Calculated with EAM in LAMMPS 22 Jul 2025, the surface energy and mean nearest-neighbour distance of 11 films that contain palladium are collected in the table below.

```
crystal        crystal structure    film  surface energy (J/m²)  mean nearest-neighbour distance (Å)
AgAu3Pd2(100)               C2/m  11.6 Å                   1.10                                 2.77
Ta8Pd(100)                I4/mmm   4.8 Å                   2.49                                 2.75
Ag2Pd(100)                  C2/m   4.2 Å                   1.41                                 2.72
TaPd3(100)                I4/mmm   5.9 Å                   1.62                                 2.68
PdPt(101)                 P4/mmm   6.7 Å                   1.90                                 2.67
Pd2Pt3(001)                 C2/m   4.4 Å                   2.09                                 2.67
AuPd(100)                 P4/nmm   4.3 Å                   1.47                                 2.64
FePd(11-20)                 R-3m   6.8 Å                   1.82                                 2.58
NiPd(100)                   Pmmn   9.4 Å                   1.81                                 2.54
CoNiPd2(110)                Pmmm   4.3 Å                   1.62                                 2.53
FeCo2Pd(110)                P4mm   5.6 Å                   1.84                                 2.47
```

The highest surface energy in the table belongs to Ta8Pd(100) (2.49 J/m²), the lowest to AgAu3Pd2(100) (1.10 J/m²). In this set, knowing the surface energy of a crystal says little about its mean nearest-neighbour distance.